**Comparing maximum gap near the Fermi level and defect formation energy in point defects in crystals that contain magnesium**

Using GPAW with r2SCAN, the maximum gap near the Fermi level and defect formation energy were calculated for 13 point defects in crystals that contain magnesium. The table below shows what came out.

```
crystal	crystal structure	defect	max. gap near the Fermi level (eV)	defect formation energy (eV)
Mg4CdSe5	R3m	Cd-on-Mg antisite (site 3 of 4), cell of 30 atoms	2.214	1.43
KMgBi	P4/nmm	Ar interstitial, cell of 25 atoms	1.053	1.16
MgIn2S4	spinel	In vacancy, cell of 27 atoms	1.950	5.13
Mg2ZnCdTe4	Cm	Mg-on-Cd antisite, cell of 32 atoms	1.981	-0.97
Mg2TiGeO6	R3	Ge-on-Mg antisite (site 2 of 2), cell of 40 atoms	2.273	5.46
MgCdHgSe3	P3m1	Hg-on-Mg antisite, cell of 24 atoms	0.584	2.40
Mg2CdHgTe4	Pm	Te-on-Hg antisite, cell of 32 atoms	0.959	1.93
MgTe	wurtzite	Li interstitial, cell of 37 atoms	2.217	1.04
Mg2ZnCdO4	Pm	Mg vacancy (site 2 of 2), cell of 31 atoms	1.651	9.10
MgZnSe2	R-3m	Zn vacancy, cell of 27 atoms	1.277	2.55
MgV2O6	C2/m	Mg-on-V antisite, cell of 27 atoms	1.670	5.07
Mg3CdF8	P2/m	F vacancy (site 4 of 4), cell of 23 atoms	4.301	7.05
Mg4ZnCdO6	P2/m	O vacancy (site 2 of 4), cell of 23 atoms	2.196	4.73
```

The crystal with the largest maximum gap near the Fermi level is the F vacancy in Mg3CdF8 (4.301 eV), and the one with the smallest maximum gap near the Fermi level is the Hg-on-Mg antisite in MgCdHgSe3 (0.584 eV). It is natural to ask whether the maximum gap near the Fermi level and the defect formation energy are linked. For the crystals in this table, there is no clear sign that they are. The Mg vacancy in Mg2ZnCdO4 and the Mg-on-V antisite in MgV2O6 have nearly the same maximum gap near the Fermi level, 1.651 eV and 1.670 eV, but their defect formation energy differs clearly: 9.10 eV against 5.07 eV. We treat the defects as neutral, and we give their energies for an exchange of atoms with the pure elements.